Computed volume per atom and density of selected crystals of space group P-3m1 that contain oxygen

The following table summarises volume per atom and density for 9 crystals of space group P-3m1 that contain oxygen. The values were computed in SevenNet at the SevenNet-0 level. Mean atomic masses were determined from the formulae and are not outputs of the calculations.

| crystal | mean atomic mass (u) | volume per atom (Å³) | density (g/cm³) |
|---|---|---|---|
| Ba3Nb2CdO9 | 56.9 | 15.21 | 6.217 |
| Nb2Pb4O9 | 77.2 | 16.57 | 7.742 |
| ZnCu2SnO4 | 46.9 | 13.67 | 5.696 |
| Hf3SnPb2O9 | 80.8 | 14.36 | 9.351 |
| Sr3Sc2TiO9 | 36.3 | 13.46 | 4.481 |
| Ce2SO2 | 68.9 | 18.28 | 6.255 |
| Ba3Ta2CdO9 | 68.7 | 15.05 | 7.577 |
| Zr2HfO6 | 50.8 | 11.21 | 7.519 |
| Sb2O3 | 58.3 | 14.38 | 6.732 |

For Hf3SnPb2O9, a density of 9.351 g/cm³ is obtained, the highest in the table. The lowest, 4.481 g/cm³, is obtained for Sr3Sc2TiO9. A general tendency is seen: as the density becomes higher, the mean atomic mass mostly becomes higher too. One departure from this is found for Zr2HfO6 compared with Ce2SO2. The density is higher for Zr2HfO6 (7.519 g/cm³ against 6.255 g/cm³), but the mean atomic mass is lower (50.8 u against 68.9 u). Despite the heavier atoms of Ce2SO2, its density is lower than that of Zr2HfO6. The volume per atom is larger (18.28 Å³ against 11.21 Å³), and since density is mass over volume per atom, this accounts for the difference. A similar density does not imply a similar mean atomic mass: Ba3Ta2CdO9 and Zr2HfO6, with 7.577 g/cm³ and 7.519 g/cm³, have a mean atomic mass of 68.7 u and 50.8 u, respectively.